### Results for films that contain bismuth: minimum direct gap, surface energy and ionisation energy

Listed below are the calculated minimum direct gap, surface energy and ionisation energy of 12 films that contain bismuth. All values come from PBEsol calculations carried out in Quantum ESPRESSO.

| crystal | crystal structure | film | minimum direct gap (eV) | surface energy (J/m²) | ionisation energy (eV) |
|---|---|---|---|---|---|
| Na3Bi(0001) | P6_3/mmc | 4.8 Å | 0.2 | 0.279 | 2.781 |
| Sr4BiSb(100) | I4mm | 5.0 Å | 0.4 | 0.425 | 2.357 |
| Ga2InBiSb2(11-20) | P3m1 | 8.9 Å | 0.6 | 0.437 | 4.419 |
| CaMg2Bi2(0001) | P-3m1 | 7.6 Å | 0.7 | 0.557 | 3.923 |
| Al3GaBiAs3(11-20) | R3m | 10.3 Å | 0.7 | 0.582 | 4.710 |
| SrBi2O6(11-20) | P-31m | 11.2 Å | 0.8 | 1.006 | 6.971 |
| Bi4Te3S3(010) | Cm | 8.4 Å | 1.0 | 0.425 | 4.898 |
| Bi2TeO2(101) | I4/mmm | 7.6 Å | 1.1 | 0.516 | 4.144 |
| BiSbSe3(100) | Pnma | 5.8 Å | 1.2 | 0.127 | 5.355 |
| NaBiSe2(11-20) | R3m | 4.9 Å | 1.5 | 0.225 | 5.406 |
| NaBiS2(11-20) | R-3m | 8.0 Å | 1.9 | 0.465 | 4.800 |
| BiPO4(001) | Cmcm | 7.2 Å | 4.0 | 0.374 | 7.224 |

The highest surface energy in the table belongs to SrBi2O6(11-20), at 1.006 J/m², and the lowest to BiSbSe3(100), at 0.127 J/m². Knowing the surface energy of a crystal in this table gives no clear indication of its minimum direct gap. The 3 crystals that contain oxygen have a mean surface energy of 0.632 J/m², while the others have a mean of 0.391 J/m².